This table gives calculated values of maximum zone-centre phonon frequency without LO shift, formation energy and volume per atom for 12 crystals of space group Cmmm that contain tellurium. The calculations were done with MACE-MPA-0 in MACE 0.3.16.

\begin{tabular}{lrrr}
\hline
crystal & max. phonon at Γ, no LO shift (cm⁻¹) & formation energy (eV/atom) & volume per atom (Å³) \\
\hline
InSbTe4 & 136.46 & 0.0605 & 36.70 \\
HfTiTe4 & 200.85 & -0.6441 & 30.53 \\
GeTeSe4 & 164.32 & 0.0860 & 27.91 \\
NbCrTe4 & 183.20 & -0.1814 & 27.86 \\
MnGe3Te4 & 161.29 & -0.1051 & 26.55 \\
CuGe3Te4 & 162.59 & -0.0544 & 25.48 \\
InSbTe2O2 & 581.06 & -0.7365 & 23.46 \\
GeTeS4 & 284.07 & 0.1287 & 23.05 \\
Bi4TeSeO4 & 454.51 & -1.0618 & 19.85 \\
TaTeO & 544.41 & -1.2930 & 18.77 \\
TiTeO4 & 574.39 & -2.0637 & 12.56 \\
GeTeO4 & 617.11 & -1.2981 & 12.26 \\
\hline
\end{tabular}

Broadly speaking, where the volume per atom is larger, the maximum zone-centre phonon frequency without LO shift is lower. Compared with MnGe3Te4, HfTiTe4 has the larger volume per atom (30.53 Å³ against 26.55 Å³), yet its maximum zone-centre phonon frequency without LO shift of 200.85 cm⁻¹ is higher than the 161.29 cm⁻¹ of MnGe3Te4. The 5 crystals that contain oxygen have a mean volume per atom of 17.38 Å³, while the rest have a mean of 28.30 Å³.